Calculated minimum direct gaps for 7 crystals of space group P3_221 are tabulated here. Method: HSE06, program: VASP. The crystal structures had been relaxed with PBE before these calculations. Only the mean atomic mass is not computed here. It is derived from the formula.

| crystal | minimum direct gap (eV) | mean atomic mass (u) |
|---|---|---|
| Te | 0.6 | 127.60 |
| Se | 1.9 | 78.97 |
| AlBiO4 | 2.8 | 49.99 |
| AlSbO4 | 4.5 | 35.46 |
| AlAsO4 | 5.7 | 27.65 |
| AlPO4 | 7.5 | 20.33 |
| AlNO4 | 7.5 | 17.50 |

In most cases a larger minimum direct gap comes with a lower mean atomic mass.